### Density, volume per atom and Debye temperature computed for crystals of three elements

For 14 crystals of three elements, the density, volume per atom and Debye temperature were calculated with PET-MAD-S 1.6 in UPET and collected in the table below.

\begin{tabular}{lrrr}
\hline
crystal & density (g/cm³) & volume per atom (Å³) & elastic Debye temperature (K) \\
\hline
Sc3InN4 (Pm-3m) & 5.4 & 11.657 & 746 \\
SrCaH4 (Pmc2\_1) & 2.7 & 13.300 & 475 \\
AlGaS3 (Cc) & 2.9 & 21.898 & 346 \\
MgHfZn4 (F-43m) & 8.0 & 16.109 & 260 \\
Hf2CN (P4/mmm) & 13.2 & 12.053 & 510 \\
ZrInN2 (P4/mmm) & 7.8 & 12.453 & 548 \\
CsHgCl3 (cubic perovskite) & 4.8 & 30.237 & 181 \\
Ca3PbF8 (Pm-3m) & 4.6 & 14.469 & 390 \\
PdSnS (Pca2\_1) & 7.3 & 19.632 & 310 \\
NbW2Mo (Pm) & 14.1 & 16.370 & 339 \\
Ti3VSi8 (Amm2) & 4.2 & 13.735 & 676 \\
Si5PbC6 (Cm) & 5.0 & 11.530 & 783 \\
Nb3WO8 (P2/m) & 7.1 & 11.576 & 495 \\
AgInTe2 (R-3m) & 7.3 & 27.307 & 193 \\
\hline
\end{tabular}

The highest Debye temperature was calculated for Si5PbC6, at 783 K, and the lowest Debye temperature for CsHgCl3, at 181 K. A higher Debye temperature mostly went together with a smaller volume per atom. An exception was AlGaS3: its Debye temperature of 346 K was higher than the 260 K of MgHfZn4, yet its volume per atom, 21.898 Å³, was larger than that of MgHfZn4, 16.109 Å³.